Status of the density of states near the Fermi level and net spin moment per atom calculations for crystals of space group Pmn2_1

In this round I calculated density of states near the Fermi level and net spin moment per atom for 6 crystals of space group Pmn2_1 using Quantum ESPRESSO 7.5 with PBE, and I list the values here. Before these calculations, the structures had been relaxed with PBEsol. The column of mean atomic mass is derived from the formula of each crystal rather than calculated.

| crystal | mean atomic mass (u) | DOS within 0.2 eV of the Fermi level (states/eV per atom) | net moment per atom (μB) |
|---|---|---|---|
| FeBiBr | 115 | 0.672 | 0.7 |
| FeBiI | 131 | 0.644 | 0.6 |
| VCoAs2 | 65 | 0.548 | 0.4 |
| FeHO2 | 22 | 0.450 | 0.2 |
| FeCuSi2 | 44 | 0.274 | 0.2 |
| VNiAs2 | 65 | 0.612 | 0.2 |

On the whole, a higher mean atomic mass is mostly found in the crystals whose net spin moment per atom is larger. The trend does not hold for FeBiBr and FeBiI. Although the net spin moment per atom of FeBiBr is larger (0.7 μB compared with 0.6 μB), its mean atomic mass of 115 u is lower than the 131 u of FeBiI.